Ionisation energy, electron affinity and minimum direct gap for a set of films that contain germanium

Calculations with PBE+D3 in VASP gave the ionisation energy, electron affinity and minimum direct gap of 7 films that contain germanium, which are collected in this table. All crystals were taken in structures that had already been relaxed with PBE.

| crystal | crystal structure | film | ionisation energy (eV) | electron affinity (eV) | minimum direct gap (eV) |
|---|---|---|---|---|---|
| GeSnO4(001) | P2_1/c | 10.3 Å | 7.2 | 6.1 | 1.07 |
| SiGeN2O(010) | Cm | 4.5 Å | 6.3 | 5.6 | 0.76 |
| Si2GeN4(010) | P2_1/m | 7.5 Å | 5.8 | 4.9 | 0.90 |
| Si2GeC(11-20) | R3m | 3.6 Å | 5.0 | 4.1 | 1.07 |
| MgGeN2(11-20) | P3m1 | 8.1 Å | 4.9 | 4.2 | 0.71 |
| SiGeSn2(001) | C2/m | 7.5 Å, H-capped | 4.8 | 4.1 | 0.78 |
| CaGaGeH(11-20) | P3m1 | 10.4 Å | 4.2 | 3.6 | 0.70 |

The ionisation energy tended to follow the electron affinity. Crystals whose electron affinity was larger generally showed a higher ionisation energy. One counterexample was MgGeN2(11-20), whose electron affinity of 4.2 eV was larger than that of Si2GeC(11-20), at 4.1 eV. Its ionisation energy, 4.9 eV, was nevertheless lower than the 5.0 eV found for Si2GeC(11-20). The calculated ionisation energy was highest for GeSnO4(001) (7.2 eV) and lowest for CaGaGeH(11-20) (4.2 eV).